The volume per atom and elastic constant C12 shown below for 11 crystals that contain sodium were calculated with PBE, with every run done in VASP.

| crystal | structure | volume per atom (Å³) | C12 (GPa) |
|---|---|---|---|
| RbNaHI | P4mm | 35.1 | 5 |
| CsNaF2 | P4/mmm | 22.9 | 21 |
| NaLiAl2Se4 | P4/mmm | 19.7 | 25 |
| NaAgBrCl | R3m | 24.4 | 26 |
| NaCd3 | Fm-3m | 23.3 | 30 |
| Na2O | Pn-3m | 21.5 | 30 |
| NaSbO3 | cubic perovskite | 12.4 | 42 |
| NaNbO3 | P4/mbm | 12.2 | 68 |
| NaLaO2 | I4_1/amd | 16.7 | 91 |
| KNaTaNbO6 | R3 | 12.9 | 103 |
| NaNbO2 | P6_3/mmc | 11.4 | 104 |

On the whole, the higher the elastic constant C12, the smaller the volume per atom. The rule does not hold for every pair. Although NaCd3 has the higher elastic constant C12 (30 GPa, compared with 25 GPa for NaLiAl2Se4), its volume per atom of 23.3 Å³ is larger than the 19.7 Å³ of NaLiAl2Se4. NaNbO2 has the highest elastic constant C12 in the set, at 104 GPa, while the lowest elastic constant C12 belongs to RbNaHI, at 5 GPa.